This brief covers 8 films with (100) faces. For each, it gives ionisation energy, surface energy and electron affinity. The values come from LDA calculations run in VASP.

```
crystal,crystal structure,film,ionisation energy (eV),surface energy (J/m²),electron affinity (eV)
Si2GeC(100),Pmn2_1,8.4 Å,5.003,1.32,4.7
Al2InSb2As(100),I-4m2,4.3 Å,5.038,0.57,4.1
Al2InAs3(100),I-4m2,4.1 Å,5.508,0.68,4.0
Al3As2P(100),I-4m2,9.9 Å,5.588,0.96,4.8
GaAlP2(100),P-4m2,17.3 Å,5.635,1.04,4.7
Zn4CdSe5(100),I-4m2,6.0 Å,5.690,0.53,4.1
Zn3SeS2(100),Imm2,5.7 Å,6.006,0.63,4.0
SiGeO4(100),Pmn2_1,6.9 Å,7.135,2.79,5.9
```

At the top of the surface energy range is SiGeO4(100), with 2.79 J/m². At the bottom is Zn4CdSe5(100), with 0.53 J/m². The electron affinity and the surface energy tend to rise together. Crystals with a larger electron affinity mostly have a higher surface energy. Not every pair fits. For Al2InSb2As(100), the electron affinity is 4.1 eV, larger than the 4.0 eV of Al2InAs3(100). Its surface energy of 0.57 J/m² is lower than the 0.68 J/m² of Al2InAs3(100). The tendency also breaks for Zn4CdSe5(100) and Zn3SeS2(100). Zn4CdSe5(100) leads in electron affinity with 4.1 eV to 4.0 eV. Its surface energy of 0.53 J/m² is nonetheless lower than the 0.63 J/m² found for Zn3SeS2(100).